**Computed density of states near the Fermi level, surface energy and work function of films with (100) faces that contain silicon**

Here 8 films with (100) faces that contain silicon are listed with density of states near the Fermi level, surface energy and work function. These values were calculated in GPAW 26.7.0 with PBE.

| crystal | crystal structure | film | DOS within 0.2 eV of the Fermi level (states/eV per atom) | surface energy (J/m²) | work function (eV) |
|---|---|---|---|---|---|
| MoSiGe(100) | Cmmm | 7.0 Å | 0.74 | 1.844 | 4.2 |
| VWSi4(100) | C2/m | 15.7 Å | 0.58 | 2.289 | 4.3 |
| PdPtSi2(100) | Pmn2_1 | 7.1 Å | 0.38 | 1.382 | 4.7 |
| Pd2SiGe(100) | Pmn2_1 | 3.5 Å | 0.40 | 1.030 | 4.7 |
| CaNi2Si2(100) | I4/mmm | 8.0 Å | 0.58 | 1.349 | 4.1 |
| TiVSi3Ge(100) | C2 | 6.3 Å | 0.71 | 1.774 | 4.3 |
| NiSi(100) | Pnma | 10.3 Å | 0.41 | 2.081 | 4.8 |
| NiPdSiGe(100) | Pmn2_1 | 5.0 Å | 0.37 | 1.191 | 4.5 |

The density of states near the Fermi level ranges from 0.37 states/eV per atom for NiPdSiGe(100) to 0.74 states/eV per atom for MoSiGe(100). The table shows a tendency. As the density of states near the Fermi level grows, the work function mostly falls. The tendency fails for NiSi(100) and NiPdSiGe(100). The density of states near the Fermi level is 0.41 states/eV per atom for NiSi(100) and 0.37 states/eV per atom for NiPdSiGe(100). The work function is 4.8 eV for NiSi(100) and 4.5 eV for NiPdSiGe(100), so that of NiSi(100) is larger.